This table collects calculated net spin moment per atom and formation energy for 12 crystals of three elements. The calculations used PBEsol and were carried out in VASP 6.6.1.

| crystal | net moment per atom (μB) | formation energy (eV/atom) |
|---|---|---|
| TaCrN2 (R-3m) | 0.43 | −0.827 |
| Co3RhRu2 (P3m1) | 0.65 | 0.159 |
| KVO2 (P4/mmm) | 0.50 | −0.987 |
| ZrVN2 (Imm2) | 0.15 | −1.333 |
| GaFe2Co (Heusler) | 1.41 | −0.067 |
| FePd4Pt3 (I4/mmm) | 0.62 | −0.076 |
| MnFeP (P4/nmm) | 0.00 | −0.597 |
| Fe2Co3Pt (Cmmm) | 1.82 | 0.004 |
| LaFe4Sb12 (Im-3) | 0.05 | −0.293 |
| FeHS2 (Cmcm) | 0.15 | −0.300 |
| ZrFeO3 (R-3) | 0.00 | −2.354 |
| MnCoBi (Pnma) | 1.46 | 0.342 |

Crystals with a larger net spin moment per atom tend to have a higher formation energy as well, though not without exception. Compare KVO2 and LaFe4Sb12: the net spin moment per atom is 0.50 μB for KVO2 and 0.05 μB for LaFe4Sb12, so KVO2 has the larger net spin moment per atom. Its formation energy is nevertheless lower, at −0.987 eV/atom against −0.293 eV/atom.